Listed here are 14 crystals that contain niobium together with their elastic constant C44, density, elastic constant C11 and elastic constant C12. The values come from PBEsol calculations run in the unnamed code.

```
crystal    structure  C44 (GPa)  density (g/cm³)  C11 (GPa)  C12 (GPa)
HfTaNbN3        I4mm         66             12.6      517.9        327
HfNb3CN3       Pm-3m        126              9.8      666.1        144
TiTaNb2N4       P4mm         97              9.5      525.3        311
Ti2NbRu3      P4/mmm         91              9.4      405.3        143
Nb3Cu2        I4/mmm         59              8.8      245.1        155
NbMoN           P3m1         93              8.8      377.4        118
NbAl5Ir2      I4/mmm        103              8.6      305.6        111
ZrNb2MoN4      P-6m2        138              8.4      572.4        202
Nb4Se3S        P-6m2        123              7.9      242.1        101
NbGaN2          P3m1         39              6.4      284.4        132
NbInO4         I-4m2         22              5.4      316.2        112
KSrNb2O6      P4/mmm         84              5.3      327.0        157
LiNbO3          R-3c        101              4.6      281.2         71
Li3NbS4        P-43m          3              1.8       31.3          1
```

Of all entries, Li3NbS4 shows the lowest density, 1.8 g/cm³, while HfTaNbN3 shows the highest, 12.6 g/cm³. As a rule, the elastic constant C11 is higher where the density is higher, though the trend is not strict. The trend does not hold for Nb3Cu2 and KSrNb2O6. Although Nb3Cu2 has a higher density (8.8 g/cm³ versus 5.3 g/cm³), its elastic constant C11 is lower, at 245.1 GPa compared with 327.0 GPa. A further case is Ti2NbRu3 compared with ZrNb2MoN4. Although Ti2NbRu3 has the higher density (9.4 g/cm³ versus 8.4 g/cm³), its elastic constant C11 is lower, at 405.3 GPa versus 572.4 GPa. The mean density is 5.1 g/cm³ among the 3 crystals that contain oxygen and 8.4 g/cm³ among those that do not.